For 11 crystals that contain molybdenum, the table gives volume per atom and density. The values come from PBE calculations that I run in GPAW. Unlike the other columns, the mean atomic mass follows directly from the formula. Keep in mind that calculations like these say nothing about whether each crystal can be made. Some exist only on paper.

```
crystal     structure  volume per atom (Å³)  density (g/cm³)  mean atomic mass (u)
ScTaMo4         F-43m                17.563             9.61                   102
W3MoO12          Amm2                14.363             6.07                    52
Pt2Mo            Immm                15.359            17.52                   162
LaZnTlMoO6      F-43m                13.001             7.67                    60
Nb2Mo2SeS5         Pm                17.661             5.80                    62
MoGe2            Pnma                15.997             8.35                    80
ZrHf2MoO8        Pmm2                10.964             8.48                    56
PtMo3           Pm-3n                15.680            12.79                   121
TaMoAs4            Cm                17.796             8.97                    96
Mo10Si3Ge3       Fmm2                14.790             8.85                    79
HfMoN2            P-6                11.679            10.75                    76
```

- Nb2Mo2SeS5 has the lowest density, 5.80 g/cm³, and Pt2Mo the highest, 17.52 g/cm³.
- On the whole, the density rises with the mean atomic mass: where the mean atomic mass is higher, the density tends to be higher too.
- Nb2Mo2SeS5 and ZrHf2MoO8 go against this: Nb2Mo2SeS5 has the higher mean atomic mass (62 u against 56 u), yet its density is lower, 5.80 g/cm³ against 8.48 g/cm³.
- Even with its heavier atoms, Nb2Mo2SeS5 has the lower density. Each atom takes up 17.661 Å³, compared with 10.964 Å³ in ZrHf2MoO8, and that settles it.
- Averaged over the crystals that contain oxygen, 3 in all, the density is 7.41 g/cm³. For the rest it is 10.33 g/cm³.